# Computed values of elastic constant C11, mean nearest-neighbour distance and bulk modulus for crystals of two elements

Listed below are 9 crystals of two elements with their elastic constant C11, mean nearest-neighbour distance and bulk modulus, as computed with PET-OMat-S in UPET.

\begin{tabular}{lrrrr}
\hline
crystal & structure & C11 (GPa) & mean nearest-neighbour distance (Å) & bulk modulus (GPa) \\
\hline
MnTe & rock salt & 99.1 & 2.8808 & 47.91 \\
AgS3 & Im-3m & 103.3 & 2.5940 & 63.61 \\
IrBi3 & Im-3 & 144.5 & 2.7519 & 75.95 \\
Zn2Pt & antifluorite & 114.4 & 2.5894 & 96.02 \\
Ti3Co & P4/mmm & 199.2 & 2.6458 & 127.79 \\
EuB6 & Pm-3m & 410.9 & 1.8682 & 146.67 \\
Cu3Pt & Cu3Au type & 220.2 & 2.6283 & 174.02 \\
Ta7Cu6 & R-3m & 281.6 & 2.5936 & 181.23 \\
NbH2 & fluorite & 272.6 & 1.9829 & 192.99 \\
\hline
\end{tabular}

Crystals with a higher elastic constant C11 generally have a higher bulk modulus as well. Contrary to this tendency, the bulk modulus of EuB6 (146.67 GPa) is lower than that of NbH2 (192.99 GPa), even though the elastic constant C11 of EuB6 (410.9 GPa) is higher than that of NbH2 (272.6 GPa). The bulk modulus ranges from 47.91 GPa for MnTe to 192.99 GPa for NbH2.